Calculated electron affinity and band gap of single layers

The table below collects the electron affinity and band gap of 20 single layers, all of which were calculated with rSCAN in VASP 6.6.1. Before these calculations were carried out, the crystal structures had been relaxed with a different method, PBE.

| crystal | electron affinity (eV) | band gap (eV) |
|---|---|---|
| BaBi2O4 | 1.827 | 3.268 |
| Bi2Te2Se | 4.627 | 1.120 |
| InCl | 2.483 | 3.075 |
| Bi2S3 | 4.469 | 1.674 |
| H3ClO | 1.784 | 6.602 |
| SnPbO2 | 2.064 | 2.828 |
| Cd2PI | 3.611 | 0.878 |
| InI | 2.712 | 2.421 |
| PtTe2 | 4.150 | 0.899 |
| CrPS4 | 4.885 | 1.335 |
| In2ICl | 2.842 | 2.232 |
| GaSbTe2Se | 4.392 | 0.869 |
| CrPSe4 | 5.082 | 0.604 |
| Sb2S3 | 4.296 | 1.432 |
| InSbTe2Se | 4.989 | 0.247 |
| H3BrO | 2.036 | 5.846 |
| SrBi2O4 | 1.862 | 3.163 |
| Zr2PtSnSe8 | 5.352 | 0.615 |
| CrSiS3 | 4.797 | 1.609 |
| SbAsTe2Se | 4.337 | 0.442 |

Of all the crystals listed, Zr2PtSnSe8 shows the largest electron affinity (5.352 eV), while the smallest electron affinity belongs to H3ClO (1.784 eV). Looking across the table, the electron affinity is mostly smaller where the band gap is larger, even if this does not hold for every pair of crystals. Bi2S3 runs against this tendency: its band gap of 1.674 eV is larger than that of Cd2PI (0.878 eV), yet its electron affinity, 4.469 eV, is larger than the 3.611 eV found for Cd2PI. A further exception is found for CrPS4 and SbAsTe2Se. Of the two, CrPS4 has the larger band gap (1.335 eV against 0.442 eV), yet its electron affinity of 4.885 eV is larger than the 4.337 eV of SbAsTe2Se. The mean electron affinity is 1.915 eV among the 5 crystals that contain oxygen and 4.202 eV among those that do not.